For 9 crystals of space group I4/m, the density and lattice parameter c were calculated with r2SCAN+SOC. The calculations were run in the unnamed plane-wave code, and the results are collected in the table below.

| crystal | density (g/cm³) | c (Å) |
|---|---|---|
| Ta4NbC4 | 13.14 | 4.4729 |
| HfTi4N4 | 7.18 | 4.2209 |
| TaAg4 | 11.89 | 4.1798 |
| ZrO2 | 4.73 | 4.0011 |
| HfO2 | 8.21 | 3.9853 |
| TaPt4 | 20.53 | 3.9265 |
| Zr5Se4 | 6.41 | 3.6621 |
| Hf5Se4 | 10.54 | 3.5132 |
| Ta4W | 17.14 | 3.2549 |

The lattice parameter c does not follow the density in any evident way. A mean density of 15.68 g/cm³ is found for the 4 crystals that contain tantalum. The rest of the table gives a mean of 7.41 g/cm³. The density ranges from 4.73 g/cm³ for ZrO2 to 20.53 g/cm³ for TaPt4.